Oxygen vacancies and their maximum shift of a host atom, gap between filled and empty levels and defect formation energy

This table covers 8 oxygen vacancies. For each crystal it gives the maximum shift of a host atom, gap between filled and empty levels and defect formation energy. The values come from calculations with r2SCAN in the unnamed plane-wave code.

```
crystal,crystal structure,defect,max. shift of a host atom (Å),gap between filled and empty levels (eV),defect formation energy (eV)
Nb2O5,–,"O vacancy (site 1 of 5), sheet, cell of 27 atoms",0.2,0.6,6.013
Ta2O5,Cm,"O vacancy (site 11 of 11), cell of 41 atoms",0.2,1.6,0.602
SiGe2SnO8,P1,"O vacancy (site 2 of 8), cell of 35 atoms",0.7,3.9,3.170
Ge2SnO6,C2,"O vacancy (site 3 of 3), cell of 35 atoms",0.3,3.1,3.397
TaNbO5,Pm,"O vacancy (next to 1 Nb and 2 Ta), cell of 27 atoms",0.2,0.3,6.106
Zn4SiGeO8,I-4,"O vacancy (next to 1 Si), cell of 41 atoms",0.3,2.7,5.384
CaCdSi2O6,C2/c,"O vacancy (site 1 of 3), cell of 39 atoms",0.3,3.9,6.362
Al2GaInO6,R3,"O vacancy (3-fold site), cell of 39 atoms",0.4,2.7,6.080
```

Crystals with a larger maximum shift of a host atom mostly have a larger gap between filled and empty levels as well. Not every pair follows the trend. For the O vacancy in Al2GaInO6, the maximum shift of a host atom is 0.4 Å and the gap between filled and empty levels is 2.7 eV. For the O vacancy in CaCdSi2O6, they are 0.3 Å and 3.9 eV. So the O vacancy in Al2GaInO6 has the larger maximum shift of a host atom but the smaller gap between filled and empty levels. 3 crystals in the table contain silicon. Their mean gap between filled and empty levels is 3.5 eV. The mean for the others is 1.7 eV.

The defects are neutral. Their energies are for atoms exchanged with the pure elements.